# Formation energy and volume per atom of crystals of space group P3m1 that contain selenium

For 9 crystals of space group P3m1 that contain selenium, the formation energy and volume per atom given here were calculated with r2SCAN+D3(BJ), using VASP 6.6.1.

| crystal | formation energy (eV/atom) | volume per atom (Å³) |
|---|---|---|
| Mo8TeSe3 | 0.262 | 17.19 |
| SnTeSe | −0.262 | 29.05 |
| Pt5TeSe8S | −0.432 | 21.05 |
| Mo4Te3Se5 | −0.558 | 22.20 |
| Al4Se3S | −0.865 | 24.04 |
| NbW3Se3S5 | −0.902 | 19.19 |
| WMoSeS3 | −0.919 | 18.52 |
| TiPtSe3S | −0.922 | 21.27 |
| TaW3SeS7 | −0.992 | 18.59 |

With 29.05 Å³, SnTeSe shows the largest volume per atom of the set, while Mo8TeSe3, with 17.19 Å³, shows the smallest. No consistent relation between the formation energy and the volume per atom can be seen in these data. The 3 crystals that contain tungsten have a mean volume per atom of 18.77 Å³, against 22.47 Å³ for the remaining entries.